Maximum zone-centre phonon frequency without LO shift, minimum optical phonon frequency and mean nearest-neighbour distance of crystals of three elements

Here we look at 7 crystals of three elements. For each one, GFN1-xTB calculations in tblite 0.8.0 gave the maximum zone-centre phonon frequency without LO shift, minimum optical phonon frequency and mean nearest-neighbour distance shown in the table.

```
crystal           max. phonon at Γ, no LO shift (cm⁻¹)  min. optical phonon at Γ (cm⁻¹)  mean nearest-neighbour distance (Å)
ZrTi3Se8 (P-4m2)                                   332                           -105.9                                 2.49
In3AsP2 (Pmm2)                                     345                             33.6                                 2.59
GaAlAs2 (R3m)                                      323                             44.0                                 2.44
Ga4As3P (Pmm2)                                     304                             60.6                                 2.47
Si6GeSn (P-42m)                                    444                             61.9                                 2.44
Ti4MoC5 (R-3m)                                     588                             89.4                                 2.14
V2CN (P4/mmm)                                      489                            158.4                                 2.04
```

Among these crystals, V2CN has the smallest mean nearest-neighbour distance (2.04 Å) and In3AsP2 the largest (2.59 Å). In most cases a crystal with a higher minimum optical phonon frequency than another has a smaller mean nearest-neighbour distance. Not every pair follows this. For In3AsP2 and ZrTi3Se8 the minimum optical phonon frequency is 33.6 cm⁻¹ and -105.9 cm⁻¹, and the mean nearest-neighbour distance is 2.59 Å and 2.49 Å, so In3AsP2 has the higher minimum optical phonon frequency but the larger mean nearest-neighbour distance.

In this table, a negative frequency stands for an imaginary one, which means the structure is not stable in this form.